**Films that contain oxygen and their electron affinity, band gap and ionisation energy**

We calculated the electron affinity, band gap and ionisation energy of 6 films that contain oxygen with LDA in GPAW. The results are collected in the table below. Before these calculations, the structures had been relaxed with PBEsol, which is a different method.

| crystal | crystal structure | film | electron affinity (eV) | band gap (eV) | ionisation energy (eV) |
|---|---|---|---|---|---|
| SiO2(100) | rutile | 6.3 Å | 4.3 | 4.591 | 8.9 |
| Ga2O3(0001) | R-3c | 6.7 Å | 4.4 | 3.152 | 7.6 |
| ZrHfO4(010) | P2_1/m | 7.1 Å | 3.0 | 3.327 | 6.3 |
| BaTa2O6(100) | Pbam | 12.2 Å | 3.6 | 2.606 | 6.2 |
| ZrO2(100) | – | 9 Å, Zr at the surface | 2.5 | 2.983 | 5.5 |
| CaMgO4(001) | P2_1/c | 7.7 Å | 1.9 | 2.948 | 4.9 |

When the crystals are compared by ionisation energy, those with a higher ionisation energy mostly also have a larger electron affinity. The tendency does not hold for SiO2(100) and Ga2O3(0001). For SiO2(100), the ionisation energy is 8.9 eV and the electron affinity is 4.3 eV. For Ga2O3(0001), they are 7.6 eV and 4.4 eV. So SiO2(100) has the higher ionisation energy but the smaller electron affinity.